Films that contain tellurium: electron affinity, mean nearest-neighbour distance and band gap

The following values of the electron affinity, mean nearest-neighbour distance and band gap refer to 12 films that contain tellurium and were obtained from r2SCAN calculations performed with the unnamed code.

| crystal | crystal structure | film | electron affinity (eV) | mean nearest-neighbour distance (Å) | band gap (eV) |
|---|---|---|---|---|---|
| TeO2(100) | P2_12_12_1 | 6.4 Å | 3.72 | 1.87 | 2.959 |
| Zn4CdTeSe4(11-20) | R3m | 6.1 Å | 3.60 | 2.45 | 2.214 |
| Zn4CdTe4Se(100) | Imm2 | 4.3 Å | 2.98 | 2.52 | 2.715 |
| Hg5Te2S3(11-20) | R3m | 4.4 Å | 3.82 | 2.52 | 1.631 |
| Ag2SiTe3(010) | Cmc2_1 | 3.8 Å | 3.83 | 2.53 | 1.463 |
| Zn5Te4Se(11-20) | R3m | 6.4 Å | 3.55 | 2.54 | 1.997 |
| Sc2TeS2(010) | Immm | 12.6 Å | 4.19 | 2.59 | 1.393 |
| ZnCd2Te3(100) | Imm2 | 4.5 Å | 3.12 | 2.64 | 2.491 |
| MgZnTe2(110) | – | 11 Å, Te at the surface | 3.17 | 2.65 | 2.539 |
| Ag2SnTe2Se(010) | Cmc2_1 | 13.4 Å | 4.51 | 2.67 | 0.571 |
| Sn2Te5(100) | C2/m | 11.7 Å | 3.85 | 2.86 | 0.997 |
| La2SbTe3(100) | P4/nmm | 8.8 Å | 4.37 | 3.12 | 0.392 |

In general, a larger band gap goes together with a smaller mean nearest-neighbour distance in this set, although the relation is not strict. An exception is MgZnTe2(110) compared with Hg5Te2S3(11-20): its band gap is larger, 2.539 eV against 1.631 eV, yet its mean nearest-neighbour distance, 2.65 Å, is larger than the 2.52 Å of Hg5Te2S3(11-20). Another case of this kind concerns ZnCd2Te3(100) and Ag2SiTe3(010). The band gap of ZnCd2Te3(100) is larger, at 2.491 eV as opposed to 1.463 eV, while its mean nearest-neighbour distance is larger, with 2.64 Å for ZnCd2Te3(100) and 2.53 Å for Ag2SiTe3(010). At the upper end of the mean nearest-neighbour distance values stands La2SbTe3(100), with 3.12 Å. At the lower end stands TeO2(100), with 1.87 Å.